All values below come from PBEsol calculations in VASP and give the density of states near the Fermi level, maximum shift of a host atom and defect formation energy of 10 point defects in crystals that contain scandium.

```
crystal	crystal structure	defect	DOS within 0.4 eV of the Fermi level (states/eV per atom)	max. shift of a host atom (Å)	defect formation energy (eV)
ScTaZnRe	F-43m	Zn-on-Sc antisite, cell of 32 atoms	0.6	0.1	1.2
ScAuGe	P6_3mc	Au-on-Sc antisite, cell of 36 atoms	0.3	0.1	3.0
ScTi2Pt9	P4/mmm	B interstitial, cell of 25 atoms	0.7	0.1	1.1
ScHfSi	P6_3/mmc	Sc vacancy, cell of 35 atoms	0.8	0.3	1.9
ScTaB4	Pmmm	H interstitial, cell of 25 atoms	0.1	0.0	1.3
MgScB4	Pmmm	B vacancy (site 1 of 2), cell of 23 atoms	0.3	0.2	3.3
ScZrCu2	P4/mmm	Sc vacancy, cell of 31 atoms	1.0	0.2	2.3
ScZn12	I4/mmm	H interstitial, cell of 27 atoms	0.2	0.3	0.6
Sc2Ta2Al3	P6/mmm	Al-on-Sc antisite, cell of 28 atoms	0.5	0.1	0.7
YSc2N3	P-3m1	N vacancy (next to 6 Sc), cell of 23 atoms	0.2	0.1	3.5
```

- The highest defect formation energy belongs to the N vacancy in YSc2N3 (3.5 eV), the lowest to the H interstitial in ScZn12 (0.6 eV).
- In this set, defect formation energies do not follow densities of states near the Fermi level in any clear way.
- Averaged over the 3 crystals that contain tantalum, the defect formation energy is 1.1 eV. The others average 2.2 eV.

The energies describe neutral defects, with atoms exchanged against the pure elements.